# Formation energy and net spin moment per atom of crystals that contain gallium

Here are calculated formation energy and net spin moment per atom for 8 crystals that contain gallium. The calculations were done with PBE+U in VASP 6.6.1.

| crystal | structure | formation energy (eV/atom) | net moment per atom (μB) |
|---|---|---|---|
| Ba3GaNiO6 | R-3c | -2.370 | 0.091 |
| Gd4Ga6In6Ni | Im-3m | -0.435 | 0.000 |
| CsMnGaO4 | Imm2 | -1.907 | 0.429 |
| MnGaNiO4 | Imma | -1.796 | 0.857 |
| GaTlFeF6 | P4_2nm | -2.555 | 0.444 |
| Gd3GaSb3 | Cmce | -0.740 | 3.134 |
| Ga2Ni2Bi2O9 | Pbam | -1.612 | 0.133 |
| Cr2Ga2Sb2O9 | Pbam | -2.138 | 0.000 |

Averaged over the 5 crystals that contain oxygen, the net spin moment per atom is 0.302 μB, against 1.193 μB for the rest. Knowing the net spin moment per atom of a crystal here tells you little about its formation energy.